The following table summarises calculated density and volume per atom for 20 crystals that contain tin, obtained with PBEsol in the unnamed code. The mean atomic mass given in the table is not a calculated result but follows directly from the chemical formula.

| crystal | structure | mean atomic mass (u) | density (g/cm³) | volume per atom (Å³) |
|---|---|---|---|---|
| TiSi2SnO8 | P3m1 | 29 | 2.264 | 21.436 |
| SnSiO4 | Pc | 35 | 3.492 | 16.705 |
| Si8Ge2SnC | P1 | 42 | 3.584 | 19.331 |
| MgCu2SnS4 | I-42m | 50 | 4.087 | 20.230 |
| SiSn | P3m1 | 73 | 4.525 | 26.934 |
| VWSn2S8 | C2/m | 61 | 4.650 | 21.683 |
| SrSc2SnO6 | R32 | 39 | 5.117 | 12.729 |
| MnCuAgSnSe4 | I-4 | 83 | 5.647 | 24.293 |
| Hf3Sn3P5N3 | P-6 | 78 | 5.656 | 22.826 |
| Cu2HgSnS4 | I-4 | 72 | 5.730 | 20.817 |
| Ge2SnTe2Se | P1 | 100 | 6.211 | 26.654 |
| Sn4Pb | I-4m2 | 136 | 6.248 | 36.254 |
| Ge3SnTe4 | R3m | 106 | 6.353 | 27.673 |
| WSnO5 | Pm | 55 | 6.686 | 13.573 |
| Sn2C | antifluorite | 83 | 6.760 | 20.423 |
| SnPb2S3 | Immm | 105 | 6.970 | 24.986 |
| HfSiSn2O8 | P2 | 48 | 7.277 | 10.877 |
| Sn2Pb6Se5S3 | Pm | 123 | 7.624 | 26.839 |
| Cu5Sn | R32 | 73 | 9.324 | 12.955 |
| Co2CuAg3Sn2 | Amm2 | 93 | 9.852 | 15.642 |

- The volume per atom and the mean atomic mass broadly rise together. Where the volume per atom is larger, the mean atomic mass is usually higher too.
- Comparing TiSi2SnO8 with Cu5Sn shows a departure from the tendency: TiSi2SnO8 has the larger volume per atom (21.436 Å³ versus 12.955 Å³) but the lower mean atomic mass (29 u versus 73 u).
- For SiSn and Sn2Pb6Se5S3, the volume per atom takes almost the same value (26.934 Å³ and 26.839 Å³), whereas the mean atomic mass clearly does not (73 u and 123 u).